# Crystals that contain germanium: elastic constant C44, Debye temperature and elastic constant C33

We look at 13 crystals that contain germanium. The table gives their elastic constant C44, Debye temperature and elastic constant C33. The values were calculated in UPET 0.3.1 with PET-OMat-S.

```
crystal      structure  C44 (GPa)  elastic Debye temperature (K)  C33 (GPa)
SiGe5N8            I-4     150.12                            667     280.59
Ge2SnTe2Se        P3m1      21.21                            186      30.64
Ni3PdSiGe         P3m1      50.05                            358     199.80
GeSnTeS            R3m      23.22                            197      30.13
Ge2PbC3           P3m1      82.61                            482     308.17
ZnGeP2           I-42d      63.52                            424     120.94
HfCo6Si3Ge3      P-6m2      92.82                            511     464.51
SiGe2Pb          P-4m2      32.64                            228      69.21
In2GeTe          I-42d      25.02                            193      52.75
Ac4CdHgGe2        R-3m      12.24                            131      70.56
CaSiGe             R3m      39.77                            404     109.76
Co4NiRuGe4      P4/mmm      12.99                            256     239.71
Ta3Co3RuGe          R3      33.28                            230     226.89
```

The Debye temperature ranges from 131 K for Ac4CdHgGe2 to 667 K for SiGe5N8. The Debye temperature and the elastic constant C44 mostly rise together. A crystal with a higher Debye temperature usually has a higher elastic constant C44. Co4NiRuGe4 has a higher Debye temperature than In2GeTe (256 K against 193 K). Yet its elastic constant C44 is lower: 12.99 GPa against 25.02 GPa.